Below, 8 crystals that contain cobalt are listed together with their density, formation energy, degree of spin polarisation near the Fermi level and mean nearest-neighbour distance. All values were computed in VASP 6.6.1 with PBEsol.

```
crystal            density (g/cm³)  formation energy (eV/atom)  degree of spin polarisation (%)  mean nearest-neighbour distance (Å)
CoPtW6 (Pm-3)                18.73                        0.08                               14                                2.516
Co3Rh (P-6m2)                10.19                        0.07                               23                                2.460
MnCo2NiB4 (Pm)                7.42                       −0.45                               23                                1.957
FeCoNi2 (Pmm2)                9.12                       −0.06                               56                                2.445
Co3Pt2 (C2/m)                15.13                       −0.05                               61                                2.526
Fe4Co2NiPt (Amm2)            10.69                       −0.01                               61                                2.422
Co8Pt (I4/mmm)               11.21                        0.00                               66                                2.414
CoCuPt (P6_3/mmc)            13.87                        0.12                               75                                2.446
```

- The degree of spin polarisation near the Fermi level ranges from 14 % for CoPtW6 to 75 % for CoCuPt.
- Neither a rising nor a falling trend of the formation energy with the degree of spin polarisation near the Fermi level can be identified in these data.
- Among the entries, 5 crystals contain platinum. Their mean degree of spin polarisation near the Fermi level is 55 %, against 34 % for the rest of the table.